Listed here are density of states near the Fermi level, Drude plasma energy and product of resistivity and mean free path for 13 crystals that contain iridium. They were obtained from calculations with the unnamed plane-wave code at the r2SCAN level.

| crystal | structure | DOS within 0.2 eV of the Fermi level (states/eV per atom) | Drude plasma energy (eV) | resistivity × mean free path (×10⁻¹⁶ Ω m²) |
|---|---|---|---|---|
| YIr2Si2 | I4/mmm | 0.31 | 4.4 | 16.839 |
| TaCo2Ir | P4/mmm | 0.60 | 4.5 | 11.716 |
| SrIrAs | P6_3/mmc | 0.76 | 5.1 | 11.884 |
| In3Ir2 | P-3m1 | 0.57 | 5.4 | 10.644 |
| Ta2CuIr | I4/mmm | 0.72 | 5.7 | 8.969 |
| Al4CuIr | I422 | 0.32 | 5.8 | 11.999 |
| Al2RhIr | P3m1 | 0.61 | 6.1 | 8.104 |
| Al2PtIr | Heusler | 0.57 | 6.5 | 8.135 |
| Cu2Ir | I4/mmm | 0.83 | 6.7 | 6.963 |
| Pt3Ir | P-6m2 | 1.71 | 6.8 | 4.962 |
| Cu2AgIr | P3m1 | 0.63 | 6.9 | 7.988 |
| AgRhIr2 | P3m1 | 0.94 | 7.2 | 6.008 |
| IrRu5 | P-6m2 | 0.80 | 8.3 | 5.054 |

The density of states near the Fermi level ranges from 0.31 states/eV per atom for YIr2Si2 to 1.71 states/eV per atom for Pt3Ir. Crystals with a larger product of resistivity and mean free path tend to have a lower density of states near the Fermi level, though not in every case.

A counterexample is SrIrAs against Al2PtIr: its product of resistivity and mean free path is larger (11.884 ×10⁻¹⁶ Ω m² against 8.135 ×10⁻¹⁶ Ω m²), but its density of states near the Fermi level of 0.76 states/eV per atom is higher than the 0.57 states/eV per atom of Al2PtIr. One more exception is given by Ta2CuIr and Al2RhIr. Although the product of resistivity and mean free path of Ta2CuIr is larger (8.969 ×10⁻¹⁶ Ω m² compared with 8.104 ×10⁻¹⁶ Ω m²), the density of states near the Fermi level of Ta2CuIr is higher (0.72 states/eV per atom compared with 0.61 states/eV per atom). With almost equal products of resistivity and mean free path, 4.962 ×10⁻¹⁶ Ω m² for Pt3Ir and 5.054 ×10⁻¹⁶ Ω m² for IrRu5, the two crystals differ clearly in density of states near the Fermi level, at 1.71 states/eV per atom and 0.80 states/eV per atom.